Below you'll find effective electron mass, effective hole mass and band gap for 12 crystals of space group Cm. These are calculated values (rSCAN, run in VASP 6.6.1). For the geometries, I used structures that had already been relaxed with r2SCAN, a different method. The values for mean atomic mass follow from the formula alone and weren't calculated.

```
crystal,electron mass (mₑ),hole mass (mₑ),band gap (eV),mean atomic mass (u)
LuScTa2O8,1.0,7.8,4.1,59
Ba2SrTi3O9,0.9,1.2,2.5,43
ZrSi2GeO8,0.6,2.6,4.4,29
Sc5InN6,0.6,0.5,1.5,35
AlGa3B2N6,0.4,0.7,3.2,28
Al5GaSb2P4,0.4,0.3,0.9,48
Si4GeSn2PbO16,0.4,1.6,2.1,37
YSc4AlN6,0.3,0.4,0.5,32
Y3Sc2AlN6,0.3,0.5,0.7,39
Al5GaP4N2,0.2,0.6,0.6,30
Zn6Se5S,0.1,0.3,1.9,68
ScGe2SbTe5,0.1,0.2,0.4,106
```

Crystals with a larger band gap mostly have a larger effective hole mass as well, though not in every case. Zn6Se5S doesn't fit that tendency. Its band gap is larger than that of Al5GaP4N2 (1.9 eV against 0.6 eV), yet its effective hole mass is smaller (0.3 mₑ against 0.6 mₑ). Split the table by whether the crystals contain oxygen: the 4 that do average 3.3 eV in band gap, the others 1.2 eV.

Whether each of these crystals can actually be made isn't something these calculations reveal, and some of them exist only on paper.